Using UPET 0.3.1 with PET-MAD-S 1.6, we obtained the minimum optical phonon frequency, formation energy and bulk modulus of 11 crystals of space group P3m1, listed in the table below.

| crystal | min. optical phonon at Γ (cm⁻¹) | formation energy (eV/atom) | bulk modulus (GPa) |
|---|---|---|---|
| NaAgBr2 | 26 | -1.2233 | 31.4 |
| GaInAs2 | 54 | -0.3733 | 58.1 |
| Al3SbAs2 | 55 | -0.4604 | 60.9 |
| In6AsP5 | 32 | -0.3738 | 63.3 |
| Zn2CdHgS4 | 24 | -0.7402 | 64.6 |
| Al2BSbP2 | 83 | -0.3562 | 83.7 |
| Ga3In3As2N4 | 35 | -0.0662 | 104.4 |
| Al2PN | 170 | -0.8160 | 122.8 |
| TaNbMoP3 | 127 | -0.9176 | 175.5 |
| Si5PbC6 | 71 | 0.1184 | 185.7 |
| HfMoCN | 139 | -0.8665 | 268.2 |

Of all entries, HfMoCN has the highest bulk modulus, 268.2 GPa, and NaAgBr2 the lowest, 31.4 GPa. Crystals with a higher minimum optical phonon frequency mostly have a higher bulk modulus as well.

An exception appears between GaInAs2 (minimum optical phonon frequency 54 cm⁻¹, bulk modulus 58.1 GPa) and Zn2CdHgS4 (minimum optical phonon frequency 24 cm⁻¹, bulk modulus 64.6 GPa). The minimum optical phonon frequency is higher for GaInAs2, but its bulk modulus is lower. The comparison of Al3SbAs2 with Ga3In3As2N4 gives one more exception. With 55 cm⁻¹, the minimum optical phonon frequency of Al3SbAs2 is higher than the 35 cm⁻¹ of Ga3In3As2N4, but the bulk modulus of Al3SbAs2 is lower, 60.9 GPa against 104.4 GPa. The 3 crystals that contain nitrogen have a mean bulk modulus of 165.1 GPa, the others one of 90.4 GPa.